I ran revTPSS calculations in VASP for 6 crystals of space group P-43m that contain nitrogen, and the table gives their lattice parameter a, band gap and density. The mean atomic mass column is derived from the formulas, not from the calculations.

| crystal | a (Å) | band gap (eV) | mean atomic mass (u) | density (g/cm³) |
|---|---|---|---|---|
| GaAl3N4 | 4.416 | 3.33 | 26 | 3.985 |
| Al3InN4 | 4.538 | 2.35 | 31 | 4.474 |
| Sc3GaN4 | 4.808 | 1.93 | 33 | 3.893 |
| AlIn3N4 | 4.857 | 0.30 | 53 | 6.194 |
| GaIn3N4 | 4.899 | 0.00 | 59 | 6.643 |
| In4PN3 | 5.251 | 0.00 | 67 | 6.103 |

Where the band gap is larger, the mean atomic mass is mostly lower. The mean band gap is 1.99 eV for the 3 crystals that contain aluminium and 0.64 eV for all other crystals in the table.